Table of shear modulus, birefringence and volume per atom: crystals that contain potassium

For this sheet I ran PBEsol calculations in VASP on 12 crystals that contain potassium. The table gives the resulting shear modulus, birefringence and volume per atom.

| crystal | structure | shear modulus (GPa) | birefringence, extraordinary less ordinary index | volume per atom (Å³) |
|---|---|---|---|---|
| CsKMgS2 | P-4m2 | 9 | 0.05 | 29.8 |
| K3NaS2O8 | P-3m1 | 21 | 0.01 | 14.5 |
| RbK2TaO8 | I-4 | 15 | 0.01 | 15.5 |
| K4H3F | Pm-3m | 13 | 0.00 | 20.8 |
| KTaO3 | cubic perovskite | 129 | 0.00 | 12.7 |
| K2InAgCl6 | Fm-3m | 9 | 0.00 | 27.0 |
| KZnF3 | cubic perovskite | 37 | 0.00 | 13.4 |
| KNa3I4 | Pm-3m | 8 | 0.00 | 35.7 |
| KLiTe | P6_3/mmc | 14 | -0.01 | 30.3 |
| KTlCl2 | P-3m1 | 8 | -0.01 | 31.2 |
| CsKSnF6 | P3m1 | 9 | -0.02 | 17.5 |
| KLaSn2O6 | P4/mmm | 88 | -0.02 | 13.4 |

The volume per atom and the shear modulus tend to move in opposite directions: where the volume per atom is larger, the shear modulus is mostly lower. Not every pair follows this. For KLiTe the volume per atom is 30.3 Å³ and for CsKSnF6 it is 17.5 Å³, so KLiTe has the larger volume per atom, yet the shear modulus of KLiTe, 14 GPa, is higher than that of CsKSnF6, 9 GPa.